Calculations with PBE+D3(BJ) in CP2K give the effective electron mass and band gap shown here. The set holds 15 crystals that contain antimony. The mean atomic mass is not a calculated result. It follows from the formula.

| crystal | structure | mean atomic mass (u) | electron mass (mₑ) | band gap (eV) |
|---|---|---|---|---|
| Na3SbO4 | I-43m | 32 | 0.40 | 2.07 |
| KNa2SbCl6 | P4/m | 42 | 0.24 | 1.04 |
| CsSb4F13 | I-4 | 48 | 1.79 | 4.43 |
| Al2SbP | R3m | 52 | 0.17 | 0.41 |
| Al2SbP | P-4m2 | 52 | 0.23 | 0.63 |
| Al4SbAs3 | Pmm2 | 57 | 0.20 | 0.84 |
| Al5Sb3AsP | R3m | 61 | 0.13 | 0.36 |
| Al3GaSbAs3 | Ima2 | 62 | 0.14 | 0.51 |
| GaAlSb2 | Cm | 85 | 0.05 | 0.32 |
| Ca4SbI5 | I4/mmm | 92 | 0.38 | 1.93 |
| Sb2SeSI2 | P2_1/m | 101 | 0.35 | 1.35 |
| Bi4Sb4TeSe5S6 | Pm | 102 | 0.18 | 0.33 |
| Sb2TeSI2 | Pmn2_1 | 109 | 0.28 | 0.92 |
| Bi4Sb4Te5SeS6 | Pm | 112 | 0.19 | 0.47 |
| BiSbTe2S | R3m | 124 | 0.13 | 0.34 |

In most cases, the effective electron mass is larger when the band gap is larger. This is a tendency, not a law. One exception is Al5Sb3AsP compared with Bi4Sb4TeSe5S6. The band gap of Al5Sb3AsP is larger (0.36 eV against 0.33 eV). Its effective electron mass, 0.13 mₑ, is still smaller than the 0.18 mₑ of Bi4Sb4TeSe5S6. At the top of the range is CsSb4F13, with the largest effective electron mass: 1.79 mₑ. At the bottom is GaAlSb2, with 0.05 mₑ. A caution: some of these crystals exist only on paper. Calculations of this kind do not show which ones can be made.